## Values of defect formation energy, maximum gap near the Fermi level and maximum shift of a host atom for hydrogen interstitials

Each of the 18 hydrogen interstitials below is given with its defect formation energy, maximum gap near the Fermi level and maximum shift of a host atom. These were calculated with r2SCAN in the unnamed code.

\begin{tabular}{lrrrrr}
\hline
crystal & crystal structure & defect & defect formation energy (eV) & max. gap near the Fermi level (eV) & max. shift of a host atom (Å) \\
\hline
MgZnCdO3 & Cm & H interstitial, cell of 37 atoms & 0.9 & 1.18 & 0.370 \\
Cu3AgO2 & R-3m & H interstitial, cell of 25 atoms & 0.9 & 0.74 & 0.408 \\
Cu2AgAsS4 & I-42m & H interstitial, cell of 41 atoms & 0.9 & 0.46 & 0.819 \\
HfSiC2 & P6\_3mc & H interstitial, +0.8\% biaxial strain in the (0001) plane, cell of 33 atoms & 1.0 & 1.30 & 0.845 \\
CaMo2PbO8 & I-4 & H interstitial, cell of 25 atoms & 1.1 & 1.81 & 0.540 \\
Zr3GeO8 & Cmmm & H interstitial, cell of 25 atoms & 1.2 & 3.12 & 0.261 \\
AlGa2InO6 & Cm & H interstitial, cell of 31 atoms & 1.4 & 2.46 & 0.249 \\
CuIrGeS4 & Imma & H interstitial, cell of 29 atoms & 1.4 & 0.52 & 0.207 \\
MgZn2O3 & P3m1 & H interstitial, cell of 37 atoms & 1.7 & 1.67 & 0.793 \\
GeSnO4 & P2/c & H interstitial, cell of 25 atoms & 1.9 & 2.35 & 0.164 \\
CaI2 & Pnnm & H interstitial, cell of 25 atoms & 2.2 & 1.78 & 0.405 \\
ThSeO & P4/nmm & H interstitial, cell of 25 atoms & 2.2 & 1.28 & 0.048 \\
ZrSO & P4/nmm & H interstitial, cell of 49 atoms & 2.2 & 1.20 & 0.107 \\
CaF2 & fluorite & H interstitial, cell of 25 atoms & 2.5 & 4.00 & 0.024 \\
HfO2 & Pca2\_1 & H interstitial, cell of 25 atoms & 3.2 & 4.82 & 0.138 \\
SiC & wurtzite & H interstitial, cell of 49 atoms & 3.2 & 2.27 & 0.043 \\
Mg2ZnO3 & P-3m1 & H interstitial, cell of 49 atoms & 3.5 & 3.15 & 0.415 \\
Al2O3 & R-3 & H interstitial, cell of 71 atoms & 5.0 & 6.75 & 0.321 \\
\hline
\end{tabular}

The defect formation energy and the maximum gap near the Fermi level tend to go together. A higher defect formation energy usually comes with a larger maximum gap near the Fermi level. One exception is the H interstitial in ThSeO against the H interstitial in Zr3GeO8. The H interstitial in ThSeO has the higher defect formation energy (2.2 eV against 1.2 eV), but its maximum gap near the Fermi level is smaller: 1.28 eV against 3.12 eV. The H interstitial in ZrSO and the H interstitial in CaMo2PbO8 likewise do not follow the tendency. With 2.2 eV, the defect formation energy of the H interstitial in ZrSO is higher than the 1.1 eV of the H interstitial in CaMo2PbO8. Its maximum gap near the Fermi level of 1.20 eV is nonetheless smaller than 1.81 eV. The 3 crystals that contain copper have a mean maximum gap near the Fermi level of 0.57 eV. The rest average 2.61 eV. At 6.75 eV, the maximum gap near the Fermi level of the H interstitial in Al2O3 is the largest here. The maximum gap near the Fermi level of the H interstitial in Cu2AgAsS4, 0.46 eV, is the smallest.

Each defect is neutral. Its energy assumes atoms are exchanged with the pure elements.